## Status of the volume per atom, formation energy and band gap calculations for crystals that contain potassium

So far I have finished 19 crystals that contain potassium. The table shows their volume per atom, formation energy and band gap, all calculated with PBEsol in VASP.

\begin{tabular}{lrrrr}
\hline
crystal & structure & volume per atom (Å³) & formation energy (eV/atom) & band gap (eV) \\
\hline
CsK3 & P4/mmm & 79.90 & 0.0073 & 0.0 \\
RbK3Se2 & P6/mmm & 39.84 & -0.8114 & 0.0 \\
KLaSn2Te6 & P4/mmm & 36.26 & -0.5338 & 0.0 \\
K3LaCl6 & Fm-3m & 36.16 & -2.0762 & 4.5 \\
K8Se3S & Pm-3m & 35.86 & -1.0804 & 2.1 \\
K3Ag3Bi2 & P-6m2 & 30.44 & 0.0588 & 0.0 \\
K5Na3S4 & P-43m & 29.46 & -1.0270 & 2.3 \\
K2Se3 & Pnma & 29.35 & -0.7837 & 0.8 \\
K3NaBr2O & I4mm & 29.31 & -1.4890 & 1.0 \\
K4BiAsCl12 & R-3m & 27.79 & -1.3037 & 0.0 \\
CsKInAgCl6 & F-43m & 27.51 & -1.3975 & 0.8 \\
K4VBiCl12 & R-3m & 27.23 & -1.4604 & 0.0 \\
K2BiSbS4 & C2/m & 26.00 & -0.7738 & 1.0 \\
KIn9Co2 & P6/mmm & 22.97 & -0.1105 & 0.0 \\
K2HgF4 & I4/mmm & 19.53 & -2.1612 & 1.8 \\
CsKMnF6 & F-43m & 17.63 & -2.7106 & 2.5 \\
KLiH2O2 & Pm & 12.47 & -1.4354 & 3.1 \\
KCu2BN2 & I4/mmm & 11.66 & 0.0224 & 0.2 \\
KNaGa2O4 & P1 & 11.37 & -1.8280 & 3.0 \\
\hline
\end{tabular}

I see a general tendency for a larger band gap to go with a lower formation energy. The trend fails for K2BiSbS4 and K4VBiCl12. K2BiSbS4 leads in band gap, 1.0 eV to 0.0 eV, and yet its formation energy of -0.7738 eV/atom is higher than the -1.4604 eV/atom of K4VBiCl12. Among these results, CsKMnF6 has the lowest formation energy (-2.7106 eV/atom) and K3Ag3Bi2 the highest formation energy (0.0588 eV/atom).

The band gaps here come from PBEsol, which usually gives values smaller than measured ones.